Below are PBEsol results for 7 crystals of space group C2. The calculations were run in the unnamed code and give the band gap, electronic permittivity and bulk modulus of each crystal.

```
crystal	band gap (eV)	electronic relative permittivity	bulk modulus (GPa)
Ti2SiGeO8	4.1	2.69	19.0
NaLi3Nb4O12	4.0	4.16	68.1
Na2Al2SeS3	3.2	4.34	34.1
Ge3SnO8	2.8	3.19	13.7
Si2Ge3SnN8	1.9	5.68	196.5
Be2Cd2Te3Se	1.5	8.11	52.8
Cu2B2SeS3	1.5	9.04	121.0
```

Electronic permittivity and band gap tend to move in opposite directions. Where the electronic permittivity is higher, the band gap is usually smaller. The trend does not hold for NaLi3Nb4O12 and Ge3SnO8. NaLi3Nb4O12 has a higher electronic permittivity than Ge3SnO8 (4.16 and 3.19). Its band gap of 4.0 eV is still larger than the 2.8 eV of Ge3SnO8. Splitting the table helps here. The 3 crystals that contain oxygen average 3.6 eV in band gap, and the rest average 2.0 eV.